### Sheets that contain selenium: effective hole mass and energy above the bulk

We consider 11 sheets that contain selenium. Their effective hole mass and energy above the bulk were calculated with VASP at the rev-vdW-DF2 level and are listed below.

\begin{tabular}{lrrr}
\hline
crystal & form & hole mass (mₑ) & energy above the bulk (J/m²) \\
\hline
SnSe & single layer & 0.1 & 0.50 \\
ZrHf2Se6 & single layer & 0.2 & 0.33 \\
PdPtSe2S2 & 2 layers & 1.2 & 0.41 \\
BiSbTe2Se & 3 layers & 0.4 & 0.35 \\
GeSn2Se3S3 & single layer & 0.7 & 0.30 \\
Ga3In3Te2Se4 & 2 layers & 1.9 & 0.25 \\
BiSb5Te7Se2 & single layer & 0.4 & 0.33 \\
Ge3SnSe4 & 2 layers & 0.3 & 0.42 \\
Ge2Sn2TeSe3 & single layer & 0.2 & 0.49 \\
AlSe & 3 layers & 1.1 & 0.28 \\
HfPtSe2S2 & single layer & 0.3 & 0.35 \\
\hline
\end{tabular}

The effective hole mass and the energy above the bulk tend to move in opposite directions: where the effective hole mass is larger, the energy above the bulk is usually lower. Compare PdPtSe2S2 with ZrHf2Se6. The effective hole mass is larger for PdPtSe2S2 (1.2 mₑ, against 0.2 mₑ), while the energy above the bulk of PdPtSe2S2 is higher (0.41 J/m², against 0.33 J/m²). The highest energy above the bulk is found for SnSe and the lowest for Ga3In3Te2Se4.